# Computed volume per atom and density of selected crystals that contain germanium

We calculated the volume per atom and density of 12 crystals that contain germanium with PET-MAD-S 1.6 in UPET, and the table summarizes the results.

| crystal | structure | volume per atom (Å³) | density (g/cm³) |
|---|---|---|---|
| GaAuGeTe4 | I-4 | 31.154 | 6.47 |
| GeC5 | P3m1 | 7.590 | 4.84 |
| CaMgSi2Ge2 | R3m | 21.258 | 3.46 |
| CuAgGe2P2S2 | Pm | 20.246 | 4.54 |
| Si3Ge2C3 | Cmm2 | 13.327 | 4.14 |
| TiSiGe | P2/c | 14.820 | 5.55 |
| Si3GeC2 | Imm2 | 13.068 | 3.83 |
| Ge2Sb2Te5 | P-1 | 31.684 | 5.98 |
| SiGePb2O8 | Cmm2 | 11.097 | 8.02 |
| Si3Ge4C | Cm | 18.663 | 4.30 |
| NiPtGe | Pmmn | 13.907 | 12.99 |
| GeSn3O8 | Cmmm | 11.365 | 6.78 |

Ge2Sb2Te5 has the largest volume per atom in the table (31.684 Å³), and GeC5 the smallest (7.590 Å³). For this set of crystals, the volume per atom does not follow the density in any obvious way. To obtain the density, divide the mean atomic mass by the volume per atom. If the mass is given in u and the volume in Å³, a factor of 1.6605 converts the result to g/cm³.

Keep in mind that these calculations say nothing about whether each crystal can be made. Some of them are known only from calculations.